# Results for crystals that contain lithium: volume per atom and c-axis product of resistivity and mean free path

Here are 9 crystals that contain lithium with their volume per atom and c-axis product of resistivity and mean free path, calculated with PBEsol using Quantum ESPRESSO 7.5.

| crystal | volume per atom (Å³) | c-axis product of resistivity and mean free path (×10⁻¹⁶ Ω m²) |
|---|---|---|
| CaLi (CsCl type) | 30.6 | 11.03 |
| LiBi (P4/mmm) | 23.1 | 14.89 |
| Li3Ga2 (R-3m) | 14.7 | 17.92 |
| Li3Al2 (R-3m) | 15.9 | 18.92 |
| Li3In2 (R-3m) | 18.5 | 22.84 |
| LiPt (WC type) | 13.4 | 29.24 |
| LiPd (WC type) | 13.5 | 32.13 |
| LiTiS2 (P-3m1) | 15.2 | 48.95 |
| LiIr (WC type) | 13.1 | 895.60 |

Where the c-axis product of resistivity and mean free path is larger, the volume per atom tends to be smaller. Compare Li3In2 with Li3Ga2. The c-axis product of resistivity and mean free path of Li3In2 is larger (22.84 ×10⁻¹⁶ Ω m² against 17.92 ×10⁻¹⁶ Ω m²), and still its volume per atom of 18.5 Å³ is larger than that of Li3Ga2, which is 14.7 Å³. LiIr has the largest c-axis product of resistivity and mean free path in the table, at 895.60 ×10⁻¹⁶ Ω m², and CaLi the smallest, at 11.03 ×10⁻¹⁶ Ω m².